**Worked example: shear modulus and lattice parameter c of crystals of space group Pbcn**

For this exercise we take 7 crystals of space group Pbcn and tabulate their shear modulus and lattice parameter c. Every value was calculated with PBEsol, using the unnamed code.

```
crystal  shear modulus (GPa)   c (Å)
MgF2                      48  5.0652
ZnF2                      33  5.1493
SnO2                      82  5.2485
SiO2                     221  4.4959
Y2S3                      25  7.0831
In2O3                     69  5.6090
GeO2                     133  4.7906
```

The shear modulus and the lattice parameter c broadly move in opposite directions: the crystals with a higher shear modulus are, for the most part, those with a smaller lattice parameter c. This does not hold for every pair. Although the shear modulus of SnO2 (82 GPa) is higher than that of MgF2 (48 GPa), the lattice parameter c of SnO2 is larger: 5.2485 Å against 5.0652 Å. A tidy trend appears in SiO2 221 GPa, GeO2 133 GPa, SnO2 82 GPa, where the shear modulus goes down with each step down the group.